For 8 crystals that contain cobalt, maximum atomic spin moment and degree of spin polarisation near the Fermi level were computed. The method was LDA, and the program was GPAW 26.7.0. The table shows the results. Before these calculations, the structures had been relaxed with PBE. No calculation is needed for the mean atomic mass. The formula gives it.

```
crystal,max. spin moment of an atom (μB),mean atomic mass (u),degree of spin polarisation (%)
CoMoGe (P-62m),0.381,76,10.66
FeCoB2 (Amm2),0.834,34,31.95
Co2Ni2PdPt3 (Pmm2),1.881,116,64.93
FeCoNi (P2/m),2.540,58,58.39
Fe2CoNi (P4/mmm),2.653,57,75.97
FeCo2Pd (P4mm),2.693,70,60.38
MnCo7 (P4/mmm),2.751,58,64.75
Mn2CoCuSb2 (R3m),3.574,79,96.43
```

The maximum atomic spin moment is largest for Mn2CoCuSb2 (3.574 μB) and smallest for CoMoGe (0.381 μB). A higher degree of spin polarisation near the Fermi level mostly goes with a larger maximum atomic spin moment. Co2Ni2PdPt3 and FeCo2Pd break the trend. The degree of spin polarisation near the Fermi level is higher for Co2Ni2PdPt3 (64.93 %) than for FeCo2Pd (60.38 %). The maximum atomic spin moment is smaller for Co2Ni2PdPt3 (1.881 μB) than for FeCo2Pd (2.693 μB). Fe2CoNi and MnCo7 likewise do not follow the tendency. For Fe2CoNi, the degree of spin polarisation near the Fermi level is 75.97 %. For MnCo7, it is 64.75 %. The maximum atomic spin moment is 2.653 μB for Fe2CoNi and 2.751 μB for MnCo7. So Fe2CoNi has the higher degree of spin polarisation near the Fermi level, but its maximum atomic spin moment is smaller.